## Computed band gaps of crystals of space group R-3c

Collected below are the band gaps of 7 crystals of space group R-3c, obtained from PBEsol calculations carried out with CP2K. For the structures themselves, a prior relaxation with PBE was used. As for the mean atomic mass, it follows from the formula alone and is not a product of the calculations.

```
crystal  mean atomic mass (u)  band gap (eV)
Al2O3                   20.39          5.705
Ti2O3                   28.75          0.000
YAlO3                   32.78          4.989
Ga2O3                   37.49          2.146
LiBiO3                  52.78          0.515
LuScO3                  53.58          2.875
Lu2O3                   79.59          3.956
```

In this set, knowing the band gap of a crystal says little about its mean atomic mass. No crystal in the table exceeds Al2O3 in band gap (5.705 eV), and none falls below Ti2O3 (0.000 eV).